Crystals of space group Pmmm: density, transverse speed of sound and shear modulus

This table contains 14 crystals of space group Pmmm with their density, transverse speed of sound and shear modulus, calculated with PET-OMat-S in UPET.

| crystal | density (g/cm³) | transverse speed of sound (km/s) | shear modulus (GPa) |
|---|---|---|---|
| NbCr3C4 | 6.561 | 4.5 | 134 |
| Fe2CoNi5 | 8.758 | 3.3 | 95 |
| TiTaO4 | 7.065 | 3.6 | 93 |
| Mn2Ni5Pd | 8.885 | 3.1 | 84 |
| FeNi2Pt | 12.332 | 2.5 | 80 |
| Ni2AuIr | 15.533 | 2.2 | 77 |
| FeCoPd2 | 10.032 | 2.7 | 75 |
| ErHfC4 | 10.561 | 2.6 | 74 |
| Al4NiPt2Ru | 9.966 | 2.5 | 63 |
| Ta3Ge5 | 10.997 | 2.4 | 63 |
| TiTaAlRu | 9.496 | 2.6 | 62 |
| KHf2FeO6 | 6.265 | 3.0 | 56 |
| MnFe3Pd2Pt2 | 12.183 | 2.1 | 54 |
| CoCuAgSn | 9.483 | 1.9 | 35 |

Density ranges from 6.265 g/cm³ for KHf2FeO6 to 15.533 g/cm³ for Ni2AuIr. A higher density mostly goes with a lower transverse speed of sound. The tendency does not hold for FeNi2Pt compared with CoCuAgSn. Although FeNi2Pt has the higher density (12.332 g/cm³, against 9.483 g/cm³ for CoCuAgSn), its transverse speed of sound of 2.5 km/s is higher than the 1.9 km/s of CoCuAgSn.